## A table of mean nearest-neighbour distance and minimum direct gap for crystals that contain gallium

Every value in the table below is a calculated one: VASP was used with SOGGA11 to obtain the mean nearest-neighbour distance and minimum direct gap of 9 crystals that contain gallium.

```
crystal   structure  mean nearest-neighbour distance (Å)  minimum direct gap (eV)
AlGa3Sb4       Amm2                                 2.66                      0.4
Ga3AlAs4       Amm2                                 2.45                      0.9
Ga4AsP3       P-43m                                 2.38                      0.7
AgGaS2        I-42d                                 2.38                      1.2
AlGa3P4        Amm2                                 2.36                      1.0
ScGaN2       P4/nmm                                 2.07                      0.6
InGaZnO4        R3m                                 2.01                      1.6
GaN        wurtzite                                 1.95                      2.1
GaCuO2         R-3m                                 1.92                      1.6
```

The mean nearest-neighbour distance runs against the minimum direct gap here. In most pairs of crystals, the one with the larger minimum direct gap has the smaller mean nearest-neighbour distance. Not every pair follows this pattern. Compare AgGaS2 and ScGaN2: AgGaS2 has the larger minimum direct gap, 1.2 eV to 0.6 eV, and still its mean nearest-neighbour distance, 2.38 Å, is larger than the 2.07 Å of ScGaN2. The minimum direct gap ranges from 0.4 eV for AlGa3Sb4 up to 2.1 eV for GaN.